Calculated mean nearest-neighbour distance, elastic constant C44 and minimum optical phonon frequency of crystals of space group P4/mmm

The calculations covered 12 crystals of space group P4/mmm. They were done in UPET 0.3.1 with PET-OMAD-S. The table records the mean nearest-neighbour distance, elastic constant C44 and minimum optical phonon frequency for each.

| crystal | mean nearest-neighbour distance (Å) | C44 (GPa) | min. optical phonon at Γ (cm⁻¹) |
|---|---|---|---|
| Ti2Al2RhRu3 | 2.57 | 93.38 | 89.1 |
| NaLiAl2Se4 | 2.61 | 29.20 | -75.4 |
| Nb2SiN | 2.38 | 51.26 | -188.2 |
| NbRhIr2 | 2.74 | 209.22 | 133.3 |
| NaYBi6 | 3.45 | 21.18 | 37.3 |
| Cs2InAgI6 | 3.12 | 6.30 | -28.5 |
| LuBi2BrO4 | 2.39 | 26.47 | 68.8 |
| Hf2W2PbS6 | 2.50 | 46.57 | -71.3 |
| Ti2GaCu | 2.69 | 82.64 | 124.4 |
| AlGaBi2 | 3.22 | 13.62 | -51.9 |
| LiZnPt2 | 2.56 | 84.59 | 96.4 |
| AlRh2W | 2.61 | 156.87 | 131.1 |

The highest elastic constant C44 belonged to NbRhIr2. It came to 209.22 GPa. The lowest belonged to Cs2InAgI6, at 6.30 GPa. A higher minimum optical phonon frequency generally went with a higher elastic constant C44. This was a tendency, not a strict rule. NaYBi6 went against this. Its minimum optical phonon frequency was higher than that of Nb2SiN (37.3 cm⁻¹ against -188.2 cm⁻¹). Yet its elastic constant C44 was lower: 21.18 GPa against 51.26 GPa. Among the crystals that contain rhodium, 3 in all, the elastic constant C44 averaged 153.16 GPa. The remaining crystals averaged 40.20 GPa. Negative values in the phonon table were imaginary frequencies. They showed that the structure was not stable in this form. These were calculated crystals. The calculations did not show that all can be made, and some exist only on paper.